**Exercise: comparing surface energy and net spin moment per atom across films with (100) faces**

The following table collects the surface energy and net spin moment per atom for 9 films with (100) faces. Every entry comes from a calculation with PBEsol in GPAW.

```
crystal          crystal structure   film  surface energy (J/m²)  net moment per atom (μB)
VAl3(100)                   I4/mmm  3.7 Å                    2.1                       0.4
NbVO4(100)                   I-4m2  5.8 Å                    0.8                       0.2
TiVO4(100)                    Cmmm  6.4 Å                    0.3                       0.2
Co4Ni(100)                    C2/m  3.5 Å                    2.9                       1.6
CeCu2Ge2(100)               I4/mmm  6.2 Å                    1.6                       0.2
HfVO4(100)                 P-42_1m  9.3 Å                    0.9                       0.2
FeNi2Pd2Pt(100)                 C2  4.3 Å                    1.8                       0.9
SrMnCuAs2(100)               I-4m2  8.1 Å                    1.0                       0.8
Co3Pd(100)                    Imm2  6.4 Å                    2.5                       1.5
```

There is a clear tendency here: where the surface energy is higher, the net spin moment per atom is usually larger too. An exception appears with VAl3(100) and FeNi2Pd2Pt(100). Although VAl3(100) has the higher surface energy (2.1 J/m² against 1.8 J/m²), its net spin moment per atom of 0.4 μB is smaller than the 0.9 μB of FeNi2Pd2Pt(100). The highest surface energy in the table belongs to Co4Ni(100) (2.9 J/m²). The lowest belongs to TiVO4(100) (0.3 J/m²). If we pick out the 3 crystals that contain oxygen, their mean surface energy is 0.7 J/m², compared with 2.0 J/m² for the remaining ones.